### Crystals of space group R3m: density, mean nearest-neighbour distance and formation energy

For 9 crystals of space group R3m, we calculated the density, mean nearest-neighbour distance and formation energy with r2SCAN, running VASP 6.6.1. Here is what came out.

| crystal | density (g/cm³) | mean nearest-neighbour distance (Å) | formation energy (eV/atom) |
|---|---|---|---|
| Hf2WSiO8 | 3.790 | 1.78 | −2.79 |
| Ti2Mo2CN3 | 7.143 | 2.11 | −1.00 |
| TiNbWC2 | 9.538 | 2.14 | −0.60 |
| TaNbVC2 | 9.681 | 2.14 | −0.64 |
| Zn3Be2TeS4 | 4.078 | 2.27 | −0.88 |
| Hf5Ge2SnC2 | 9.611 | 2.37 | −0.13 |
| Fe2Co2Ni | 8.561 | 2.48 | 0.02 |
| MgSnP2 | 3.398 | 2.48 | −0.33 |
| InAg2AuPd | 11.751 | 2.81 | −0.09 |

At the top end of the formation energy column is Fe2Co2Ni (0.02 eV/atom), and at the bottom end is Hf2WSiO8 (−2.79 eV/atom). On the whole, the formation energy follows the mean nearest-neighbour distance upward, although some crystals may not fit the trend. Compare Zn3Be2TeS4 with TiNbWC2. The mean nearest-neighbour distance is larger for Zn3Be2TeS4 (2.27 Å against 2.14 Å), but the formation energy of Zn3Be2TeS4 is lower (−0.88 eV/atom against −0.60 eV/atom).